### Reflectances at 589 nm across a set of crystals of space group P4/mmm

None of the values in this table are measured. The reflectances at 589 nm of these 8 crystals of space group P4/mmm come from mTASK calculations carried out in VASP. The crystal structures were relaxed beforehand with a different method, r2SCAN. The mean atomic mass in the table is not a calculated result. It follows directly from the chemical formula. Keep in mind that such calculations say nothing about whether every one of these crystals can actually be made, and some are known only on paper.

```
crystal	reflectance at 589 nm (%)	mean atomic mass (u)
CaMg2PN	21.9	26.7
CaMg2AsN	23.5	35.5
SrCaZr2O6	9.3	40.6
SrCaRu2O6	5.9	42.6
CaMg2SbN	26.0	44.9
SrCaSn2O6	7.9	46.1
CaMg2BiN	27.7	62.3
CdHgS2	23.2	94.3
```

If you look for a link between reflectance at 589 nm and mean atomic mass in these data, you will not find a clear one. Among the crystals that contain oxygen, of which there are 3, the reflectance at 589 nm averages 7.7 %. The rest of the table averages 24.5 %.